## Calculated distance to the site's neighbours and change in volume per atom of point defects in crystals that contain barium

This table contains 11 point defects in crystals that contain barium together with their distance to the site's neighbours and change in volume per atom. None of the values were taken from elsewhere, since I calculated all of them with PBEsol in Quantum ESPRESSO.

| crystal | crystal structure | defect | mean distance to neighbours (Å) | change in volume (%) |
|---|---|---|---|---|
| BaSi2 | P6/mmm | Sr-doped, cell of 36 atoms | 3.40 | -0.7 |
| Ba2HF3 | R3m | Se-doped, cell of 24 atoms | 2.94 | 6.8 |
| BaAlBO3F2 | P-62c | La-doped, cell of 48 atoms | 2.81 | -0.9 |
| BaIF | P4/nmm | 12.5% O | 2.62 | 0.0 |
| BaSr2Hf3O9 | P4/mmm | P-doped, cell of 30 atoms | 2.51 | 4.3 |
| BaSrTi2O6 | Cm | 16.7% P | 2.46 | 27.9 |
| Ba2CuHgO4 | P4/mmm | Y-doped, cell of 32 atoms | 2.45 | -2.8 |
| Ba2ZrTiO6 | P4mm | F-doped, cell of 40 atoms | 2.24 | -0.1 |
| BaTiB2O6 | R-3 | Zr-doped, cell of 40 atoms | 2.07 | 2.2 |
| BaYFeCuO5 | P4mm | 10% N | 1.72 | -1.4 |
| BaCO3 | C2/m | 25% B | 1.37 | 1.3 |

For these crystals, knowing the change in volume per atom does not tell me much about the distance to the site's neighbours. Of all the crystals in the table, Sr-doped BaSi2 has the largest distance to the site's neighbours (3.40 Å) and BaCO3 with 25% B the smallest (1.37 Å).